### Band gap and electron affinity for a set of films that contain antimony

In this exercise we work with 7 films that contain antimony, whose band gap and electron affinity were computed at the PBEsol+D3(BJ) level in SIESTA. Structural relaxation was not part of these runs: it had been done before with r2SCAN.

| crystal | crystal structure | film | band gap (eV) | electron affinity (eV) |
|---|---|---|---|---|
| In5Sb2P3(100) | Imm2 | 6.5 Å | 0.549 | 4.37 |
| Ga2InSb3(100) | I-4m2 | 8.9 Å | 0.569 | 3.87 |
| In5Sb2AsP2(11-20) | R3m | 8.7 Å | 0.970 | 3.84 |
| InCdSbS(11-20) | R3m | 8.8 Å | 1.302 | 3.76 |
| Al2GaInSb2P2(010) | Cm | 8.3 Å | 0.968 | 3.68 |
| AlIn2Sb3(100) | I-4m2 | 4.5 Å | 1.172 | 3.63 |
| Al2InSb3(100) | Imm2 | 4.4 Å | 1.451 | 3.50 |

- As a rule, though not without exceptions, a larger band gap goes with a smaller electron affinity in this table.
- Against the tendency, In5Sb2AsP2(11-20) combines a larger band gap than Al2GaInSb2P2(010) (0.970 eV against 0.968 eV) with an electron affinity that is larger (3.84 eV against 3.68 eV).
- Of all entries, Al2InSb3(100) shows the largest band gap (1.451 eV), while In5Sb2P3(100) shows the smallest (0.549 eV).
- Averaged over the 3 crystals that contain aluminium, the band gap comes to 1.197 eV, compared with 0.848 eV for the rest.